Below are maximum shift of a host atom and outward shift of the neighbours for 8 point defects in crystals that contain germanium. All values come from rev-vdW-DF2 calculations run in VASP 6.6.1.

| crystal | crystal structure | defect | max. shift of a host atom (Å) | mean outward shift of neighbours (Å) |
|---|---|---|---|---|
| Sc2MnGeTe5 | P3m1 | Te vacancy (site 3 of 5), cell of 35 atoms | 0.12 | 0.04 |
| GeSb2Se4 | R3m | Sb vacancy (site 1 of 2), cell of 27 atoms | 0.16 | -0.01 |
| GaGe2SbTe5 | P3m1 | Sb vacancy, cell of 35 atoms | 0.26 | -0.04 |
| Ge2BiSbS5 | R3m | Sb-on-Bi antisite, cell of 36 atoms | 0.15 | -0.04 |
| GeSb2Te3Se | R3m | Se vacancy, cell of 27 atoms | 0.13 | -0.07 |
| Ge2BiSb3Te8 | Pm | Te vacancy (site 8 of 8), cell of 27 atoms | 0.43 | -0.10 |
| Ge2SbAsTe5 | P3m1 | Te vacancy (next to 3 Sb), cell of 35 atoms | 0.19 | -0.17 |
| Ge2TeS | R3m | Ge-on-Te antisite, cell of 28 atoms | 0.29 | -0.25 |

In general, the outward shift of the neighbours decreases as the maximum shift of a host atom increases, though not in every case. Compare the Sb vacancy in GeSb2Se4 and the Se vacancy in GeSb2Te3Se. With 0.16 Å, the maximum shift of a host atom of the Sb vacancy in GeSb2Se4 is larger than the 0.13 Å of the Se vacancy in GeSb2Te3Se, yet its outward shift of the neighbours, -0.01 Å, is larger than -0.07 Å. The largest outward shift of the neighbours belongs to the Te vacancy in Sc2MnGeTe5 with 0.04 Å, the smallest outward shift of the neighbours to the Ge-on-Te antisite in Ge2TeS with -0.25 Å.